**Computed band gaps for crystals of space group Pm**

The table below collects the band gaps for 8 crystals of space group Pm, computed with optB88-vdW in VASP 6.6.1. One thing to keep in mind is that the structures were relaxed beforehand with a different method, rVV10. As for the mean atomic mass, that's read straight off the formula rather than computed.

```
crystal     band gap (eV)  mean atomic mass (u)
CdSn5S6              0.64                  74.9
Sn4TeSeS2            0.59                  93.2
Ge4Se3S              1.04                  69.9
CdSn5O6              0.98                  66.8
Sn4Se3S              0.73                  93.0
Ge2SnPbSe4           0.65                  98.4
Ge3SnSe2S2           1.02                  69.8
WMoO6                1.43                  47.0
```

If we look down the band gap column, WMoO6 has the largest band gap, 1.43 eV, while Sn4TeSeS2 has the smallest band gap, 0.59 eV. Broadly, crystals with a higher mean atomic mass have a smaller band gap, though not every pair follows this. One exception is Ge4Se3S against CdSn5O6: Ge4Se3S has the higher mean atomic mass (69.9 u against 66.8 u), yet its band gap is larger, 1.04 eV against 0.98 eV.